This update covers 9 films with (11-20) faces that contain sulfur, with the work function, surface energy, density of states near the Fermi level and mean nearest-neighbour distance of each calculated with r2SCAN in the unnamed plane-wave code.

| crystal | crystal structure | film | work function (eV) | surface energy (J/m²) | DOS within 0.2 eV of the Fermi level (states/eV per atom) | mean nearest-neighbour distance (Å) |
|---|---|---|---|---|---|---|
| Sc3S2(11-20) | R-3m | 3.6 Å | 3.1 | 1.231 | 1.365 | 2.5032 |
| Ti2SeS(11-20) | P-6m2 | 6.6 Å | 4.0 | 1.012 | 0.651 | 2.3925 |
| Ta2CS(11-20) | R-3m | 11.3 Å | 4.0 | 2.142 | 0.455 | 2.2559 |
| Zr2S(11-20) | CdI2 type | 7.0 Å | 3.3 | 1.749 | 0.911 | 2.5342 |
| NiS(11-20) | R3m | 14.1 Å | 5.5 | 0.665 | 0.333 | 2.2058 |
| Cd3SeS2(11-20) | P-3m1 | 5.8 Å | 5.0 | 0.826 | 0.249 | 2.6958 |
| NbS(11-20) | NiAs type | 8.1 Å | 3.9 | 1.180 | 0.770 | 2.4370 |
| Cd4TeS3(11-20) | R-3m | 9.7 Å | 5.0 | 0.605 | 0.138 | 2.6657 |
| Ti2CS(11-20) | P6_3/mmc | 7.9 Å | 3.8 | 2.364 | 0.465 | 2.1634 |

Where the density of states near the Fermi level is higher, the work function is usually smaller. A case that breaks the pattern is NiS(11-20) next to Cd4TeS3(11-20). Its density of states near the Fermi level is higher, 0.333 states/eV per atom compared with 0.138 states/eV per atom, and still its work function is larger, 5.5 eV compared with 5.0 eV. At the top end of the work function column is NiS(11-20) (5.5 eV), and at the bottom end is Sc3S2(11-20) (3.1 eV).